Films with (001) faces: electron affinity, band gap and ionisation energy

The data cover 12 films with (001) faces. For each one the table gives the electron affinity, band gap and ionisation energy. We calculated them with PBE0@PBE, using GPAW 26.7.0. Before these calculations, all structures had been relaxed with PBE.

| crystal | crystal structure | film | electron affinity (eV) | band gap (eV) | ionisation energy (eV) |
|---|---|---|---|---|---|
| Ta3N5(001) | Cmcm | 20.7 Å | 2.78 | 3.052 | 5.8 |
| K3BrCl2(001) | Immm | 6.9 Å | 1.00 | 5.872 | 6.9 |
| MgF2(001) | rutile | 9.3 Å | 1.27 | 9.011 | 10.3 |
| CdSe2(001) | Pa-3 | 6.7 Å | 3.70 | 2.244 | 5.9 |
| PbSe(001) | rock salt | 15.5 Å | 3.41 | 1.764 | 5.2 |
| SnF2(001) | P4_12_12 | 6.4 Å | 2.13 | 4.615 | 6.7 |
| YNbO4(001) | P2/c | 10.6 Å | 2.60 | 6.200 | 8.8 |
| NbInO4(001) | P2/c | 10.4 Å | 3.34 | 5.056 | 8.4 |
| GeO2(001) | Pbcn | 7.3 Å | 4.56 | 4.545 | 9.1 |
| ZrO2(001) | P2_1/c | 10.6 Å | 2.17 | 6.578 | 8.7 |
| SrI2(001) | Pnma | 12.8 Å | 2.86 | 5.048 | 7.9 |
| AgCl(001) | rock salt | 11.2 Å | 3.83 | 3.377 | 7.2 |

Crystals with a larger electron affinity mostly have a smaller band gap. There are exceptions. Compare GeO2(001) and PbSe(001). GeO2(001) has the larger electron affinity, 4.56 eV against 3.41 eV. But its band gap is larger, 4.545 eV against 1.764 eV. The largest electron affinity belongs to GeO2(001) (4.56 eV). The smallest electron affinity belongs to K3BrCl2(001) (1.00 eV).